Computed substitution energy, distance to the site's neighbours and change in volume per atom of point defects in crystals that contain tin

We calculate the substitution energy, distance to the site's neighbours and change in volume per atom of 6 point defects in crystals that contain tin with SevenNet-l3i5+D3(BJ) in SevenNet 0.13.0 and collect the values in the table below.

```
crystal     crystal structure                                                                defect  substitution energy (eV)  mean distance to neighbours (Å)  change in volume (%)
Cu2ZnSnSe4                I-4                                            Ge-doped, cell of 32 atoms                     0.288                             2.44                  -1.5
TiSnSe4                  P3m1                                            Cl-doped, cell of 24 atoms                    -0.876                             2.64                   0.5
PtSn3Se2S6                 Cm                                            Cl-doped, cell of 24 atoms                    -0.809                             2.73                   0.4
GaCo3SnS2                R-3m                                            Pb-doped, cell of 28 atoms                     0.262                             2.82                   2.9
GeSnSe3S                 P3m1  Bi-doped, −1.6% biaxial strain in the (0001) plane, cell of 24 atoms                     0.889                             2.73                  -0.4
Sn4Se5S3                   Pm                                            As-doped, cell of 24 atoms                     1.231                             2.72                  -2.1
```

The change in volume per atom peaks at 2.9 % for Pb-doped GaCo3SnS2 and bottoms out at -2.1 % for As-doped Sn4Se5S3. A higher substitution energy tends to go with a smaller change in volume per atom. Compare Pb-doped GaCo3SnS2 with Cl-doped TiSnSe4: Pb-doped GaCo3SnS2 has the higher substitution energy (0.262 eV versus -0.876 eV) but the larger change in volume per atom (2.9 % versus 0.5 %). Each defect is neutral, and its energy counts the exchanged atoms against the pure elements.